A look at the maximum atomic spin moments of crystals of three elements

For this comparison I took 12 crystals of three elements and calculated their maximum atomic spin moments with LDA, using CP2K 2026.2. The atomic positions and cells had been relaxed with PBEsol before I ran these calculations. Unlike the other values, the mean atomic mass comes straight from the chemical formula.

| crystal | max. spin moment of an atom (μB) | mean atomic mass (u) |
|---|---|---|
| MnSiN2 (Pna2_1) | 4.271 | 27.8 |
| KMnAs (P4/nmm) | 3.925 | 56.3 |
| Fe2SiO4 (spinel) | 3.654 | 29.1 |
| La2MnO4 (I4/mmm) | 3.546 | 56.7 |
| MgCr2Se4 (spinel) | 3.306 | 63.5 |
| Y2Mn2O7 (Fd-3m) | 2.957 | 36.3 |
| K3CrF6 (Fm-3m) | 2.955 | 28.3 |
| FeCo2Ge (Heusler) | 2.950 | 61.6 |
| YCrO3 (Pnma) | 2.902 | 37.8 |
| YMnGa (P4/nmm) | 2.763 | 71.2 |
| Ga2CoNi (P4/mmm) | 0.297 | 64.3 |
| CrFeAs2 (Pmc2_1) | 0.000 | 64.4 |

If I sort the table by maximum atomic spin moment, MnSiN2 comes out on top at 4.271 μB and CrFeAs2 at the bottom at 0.000 μB. I see a general tendency for the maximum atomic spin moment to be smaller when the mean atomic mass is higher. It is a tendency, not a law. The tendency does not hold for KMnAs compared with K3CrF6. Although the mean atomic mass of KMnAs is higher (56.3 u against 28.3 u), its maximum atomic spin moment, 3.925 μB, is larger than the 2.955 μB of K3CrF6. The 5 crystals that contain manganese average 3.492 μB in maximum atomic spin moment. The remaining ones average 2.295 μB. MgCr2Se4 and CrFeAs2 have almost the same mean atomic mass, 63.5 u and 64.4 u, but clearly different maximum atomic spin moments: 3.306 μB and 0.000 μB.